This table collects the calculated volume per atom and formation energy of 7 crystals of three elements. All values come from PBE+D3(BJ) calculations carried out in VASP 6.6.1.

```
crystal	structure	volume per atom (Å³)	formation energy (eV/atom)
HfWS4	R3m	19.05	-1.1383
Nb4SeS7	Cm	19.06	-1.1222
VSbSe4	P-6m2	22.28	-0.2629
ZnSnO2	Cm	16.32	-1.3233
WMo2Se6	Cm	19.76	-0.6368
HfTiTe4	P-3m1	26.76	-0.7488
Ti5AlI2	I4/mmm	21.06	-0.4186
```

There is a general tendency for a higher formation energy to be accompanied by a larger volume per atom. The tendency does not hold for Ti5AlI2 and HfTiTe4. Here the crystal with the higher formation energy, Ti5AlI2 (-0.4186 eV/atom against -0.7488 eV/atom), has the smaller volume per atom (21.06 Å³ against 26.76 Å³). Of the crystals listed, VSbSe4 has the highest formation energy (-0.2629 eV/atom) and ZnSnO2 the lowest formation energy (-1.3233 eV/atom).